# Fermi velocity, density and density of states near the Fermi level for crystals of space group P6/mmm

The calculations covered 6 crystals of space group P6/mmm. They were done in ABINIT 10.8.3 with PBE. The table records the Fermi velocity, density and density of states near the Fermi level for each.

| crystal | mean Fermi velocity (×10⁵ m/s) | density (g/cm³) | DOS within 0.2 eV of the Fermi level (states/eV per atom) |
|---|---|---|---|
| Al2Mo | 3.9 | 5.5 | 0.558 |
| BaSi2 | 5.5 | 4.2 | 0.635 |
| MgB2 | 8.3 | 2.6 | 0.235 |
| TaB2 | 8.5 | 12.2 | 0.350 |
| Si2Sn | 10.9 | 4.7 | 0.561 |
| Nb | 4.5 | 8.3 | 0.994 |

Density of states near the Fermi level and density showed no clear relation in this table. The density was highest for TaB2 (12.2 g/cm³) and lowest for MgB2 (2.6 g/cm³).